This table records the lattice parameter a and effective electron mass obtained for 10 crystals of space group P4mm. All values were calculated with PBE+D3(BJ) in the unnamed plane-wave code.

| crystal | a (Å) | electron mass (mₑ) |
|---|---|---|
| MgGeO3 | 3.4945 | 0.239 |
| NaBiO2 | 4.1212 | 0.314 |
| KBiO2 | 4.2602 | 0.343 |
| LuCuCl2F2 | 3.6634 | 0.380 |
| ZrCdBr2O2 | 3.6814 | 0.410 |
| YCuCl2F2 | 3.7350 | 0.428 |
| ZrZnBr2O2 | 3.6247 | 0.428 |
| ZnSnO2 | 3.8800 | 0.470 |
| LiBiO2 | 3.9385 | 0.498 |
| SrZrBr2O2 | 3.7683 | 0.941 |

The largest lattice parameter a was found for KBiO2, at 4.2602 Å. The smallest lattice parameter a belonged to MgGeO3, at 3.4945 Å. In these results, effective electron mass and lattice parameter a did not appear to be related in any clear way. For LiBiO2 3.9385 Å, NaBiO2 4.1212 Å, KBiO2 4.2602 Å, in which one element moved down its group, the lattice parameter a went up at every step.